For 8 films that contain oxygen, the table gives the work function and density of states near the Fermi level. These are calculated values, obtained with PBEsol+U in VASP 6.6.1. The atomic positions and cell shapes come from an earlier relaxation with PBEsol.

| crystal | crystal structure | film | work function (eV) | DOS within 0.2 eV of the Fermi level (states/eV per atom) |
|---|---|---|---|---|
| TiIrO4(100) | Cmmm | 12.8 Å | 5.91 | 0.476 |
| TiRuO4(100) | Cmmm | 9.7 Å | 5.82 | 0.523 |
| TiIr2WO8(010) | Immm | 9.7 Å | 5.51 | 0.680 |
| Ti3Nb3S2O10(100) | – | 10 Å, S at the surface | 5.29 | 0.344 |
| WMoO4(010) | Cmmm | 14.0 Å | 5.23 | 0.355 |
| NbVO4(010) | Pmma | 7.8 Å | 4.28 | 0.325 |
| TiO(11-20) | WC type | 4.2 Å | 3.57 | 1.084 |
| Sr2CrO4(001) | I4/mmm | 18.8 Å | 3.38 | 0.441 |

The work function is largest for TiIrO4(100), at 5.91 eV, and smallest for Sr2CrO4(001), at 3.38 eV. If we sort the crystals by density of states near the Fermi level, their work function follows no clear pattern.